For 13 crystals that contain molybdenum, the densities of states near the Fermi level were calculated with PBE, using VASP 6.6.1, and are collected in the table that follows. All structures entered the calculations in the form obtained from an earlier relaxation with PBEsol. The mean atomic mass in the table is not a result of the calculations. It follows directly from the chemical formula.

```json
[
  {"crystal": "AlPtMo6", "structure": "Pm-3", "DOS within 0.2 eV of the Fermi level (states/eV per atom)": 0.525, "mean atomic mass (u)": 99.7},
  {"crystal": "NbMo5", "structure": "Cmmm", "DOS within 0.2 eV of the Fermi level (states/eV per atom)": 0.549, "mean atomic mass (u)": 95.4},
  {"crystal": "TiRu2Mo", "structure": "P4/mmm", "DOS within 0.2 eV of the Fermi level (states/eV per atom)": 0.750, "mean atomic mass (u)": 86.5},
  {"crystal": "WMo3N2", "structure": "Imm2", "DOS within 0.2 eV of the Fermi level (states/eV per atom)": 0.543, "mean atomic mass (u)": 83.3},
  {"crystal": "TaMoN2", "structure": "P-3m1", "DOS within 0.2 eV of the Fermi level (states/eV per atom)": 0.385, "mean atomic mass (u)": 76.2},
  {"crystal": "Cr3Ga2Mo3", "structure": "R32", "DOS within 0.2 eV of the Fermi level (states/eV per atom)": 0.629, "mean atomic mass (u)": 72.9},
  {"crystal": "WMoSi3Ge", "structure": "Amm2", "DOS within 0.2 eV of the Fermi level (states/eV per atom)": 0.102, "mean atomic mass (u)": 72.8},
  {"crystal": "Ni3Mo3SiGe2", "structure": "P-6", "DOS within 0.2 eV of the Fermi level (states/eV per atom)": 0.837, "mean atomic mass (u)": 70.8},
  {"crystal": "W2MoSi6", "structure": "C2/m", "DOS within 0.2 eV of the Fermi level (states/eV per atom)": 0.085, "mean atomic mass (u)": 70.2},
  {"crystal": "MoSiGe", "structure": "P4/mmm", "DOS within 0.2 eV of the Fermi level (states/eV per atom)": 0.140, "mean atomic mass (u)": 65.6},
  {"crystal": "Mo4N3", "structure": "I4/mmm", "DOS within 0.2 eV of the Fermi level (states/eV per atom)": 0.892, "mean atomic mass (u)": 60.8},
  {"crystal": "MoC", "structure": "NiAs type", "DOS within 0.2 eV of the Fermi level (states/eV per atom)": 0.379, "mean atomic mass (u)": 54.0},
  {"crystal": "Ti2NbMoN4", "structure": "P4/mmm", "DOS within 0.2 eV of the Fermi level (states/eV per atom)": 0.539, "mean atomic mass (u)": 42.6}
]
```

The density of states near the Fermi level ranges from 0.085 states/eV per atom for W2MoSi6 to 0.892 states/eV per atom for Mo4N3. No consistent connection between the mean atomic mass and the density of states near the Fermi level can be discerned in these data. For the 3 crystals that contain tungsten, the mean density of states near the Fermi level amounts to 0.243 states/eV per atom, compared with 0.562 states/eV per atom for the remainder of the table.